Below are the density, formation energy and volume per atom of 8 crystals that contain tin. They come from AM05 calculations in SIESTA 5.4.2.

| crystal | density (g/cm³) | formation energy (eV/atom) | volume per atom (Å³) |
|---|---|---|---|
| Ca2TiSnO6 (Fm-3m) | 4.6 | -2.6135 | 12.4 |
| SnSiO4 (C222_1) | 3.8 | -2.0529 | 15.4 |
| Ba3Sn2O7 (I4/mmm) | 6.7 | -2.3312 | 15.7 |
| InAg9Sn2 (P-6m2) | 9.8 | 0.0700 | 18.6 |
| MgSn2S3 (Immm) | 4.4 | -0.7393 | 22.5 |
| Li2Sn5 (P4/mbm) | 6.2 | -0.2292 | 23.3 |
| CdCu2SnSe4 (I-42m) | 5.7 | -0.2589 | 24.5 |
| SiSn (R3m) | 4.5 | 0.1671 | 27.4 |

Crystals with a larger volume per atom tend to have a higher formation energy. Compare CdCu2SnSe4 with InAg9Sn2. The volume per atom of CdCu2SnSe4 is larger, at 24.5 Å³ against 18.6 Å³. But its formation energy is lower, at -0.2589 eV/atom against 0.0700 eV/atom.